This table reports calculated work function, density of states near the Fermi level and net spin moment per atom for 14 films that contain nickel. All values come from optB88-vdW calculations performed in SIESTA. Structural relaxation was carried out beforehand with a different method, PBEsol.

| crystal | crystal structure | film | work function (eV) | DOS within 0.2 eV of the Fermi level (states/eV per atom) | net moment per atom (μB) |
|---|---|---|---|---|---|
| CoNiCu(100) | Imm2 | 6.2 Å | 4.316 | 1.32 | 0.78 |
| MnFeNiPd(110) | P4mm | 5.7 Å | 4.460 | 0.79 | 1.96 |
| NiCu2Pt(010) | C2/m | 6.6 Å | 4.724 | 0.94 | 0.10 |
| AlNi3(111) | Cu3Au type | 8.1 Å | 4.725 | 1.01 | 0.17 |
| CoNi2Cu2(110) | I4/mmm | 7.0 Å | 4.734 | 0.94 | 0.56 |
| Ba3Ni3Br4F14(11-20) | – | 11 Å, Br at the surface | 4.774 | 0.46 | 0.22 |
| FeNi2(001) | P2/m | 6.0 Å | 4.879 | 1.02 | 1.39 |
| Co4NiPt2(100) | C2/m | 12.7 Å | 4.884 | 1.24 | 1.20 |
| CoNi2(0001) | – | 12 Å, Ni at the surface | 4.910 | 1.28 | 0.99 |
| Fe2NiPt(110) | Pmmm | 8.5 Å | 4.938 | 0.85 | 1.67 |
| CoNiPt(010) | Imm2 | 8.9 Å | 4.948 | 1.29 | 0.95 |
| FeNiPt2(110) | Pmmm | 4.3 Å | 5.166 | 1.20 | 1.15 |
| CoNiRu(0001) | – | 12 Å, Ru at the surface | 5.241 | 1.38 | 0.61 |
| Ba3Ni3Cl4F14(11-20) | – | 11 Å, Cl at the surface | 5.857 | 0.32 | 0.12 |

For the crystals listed, density of states near the Fermi level and work function appear to be unrelated, at least in any clear way. Ba3Ni3Cl4F14(11-20) shows the largest work function in the set, 5.857 eV, while the smallest work function, 4.316 eV, is found for CoNiCu(100). The mean work function is 4.591 eV for the 3 entries that contain copper and 4.980 eV for all other entries.